## Density, volume per atom and formation energy of crystals of space group P3m1

Calculated values of density, volume per atom and formation energy are given for 18 crystals of space group P3m1. The calculations used rev-vdW-DF2 in VASP 6.6.1.

```
crystal	density (g/cm³)	volume per atom (Å³)	formation energy (eV/atom)
CrWSe2S2	6.9	18.36	-0.6889
PtSn2Se4S2	6.5	23.19	-0.3781
AlGa3B2N6	4.9	9.74	-0.1591
Mo2Sn2SeS7	4.9	20.54	-0.4970
Si2Ge3C3	4.4	14.49	0.2601
Pt2SeS3	7.9	19.82	-0.4358
TaMoSe2S2	6.9	19.94	-0.9117
TiPbSeC	6.9	20.71	0.0134
AlBCO	2.8	9.84	-1.2249
FeWSeS3	6.5	17.59	-0.4952
Al4B2As3N3	4.0	13.62	-0.4353
CuGe2SnO5	5.1	14.76	-1.0802
Mo4Te2Se3S3	6.5	20.58	-0.6625
Ti2Te3S	5.6	25.20	-0.7842
Si3Ge2Pb3C4	7.0	17.79	0.7105
SiSn7C8	6.2	16.02	1.0020
CdSiPCl	3.6	24.04	0.0089
MgGe2SnO5	4.5	14.95	-1.5184
```

No clear link between the formation energy and the density appears in these data.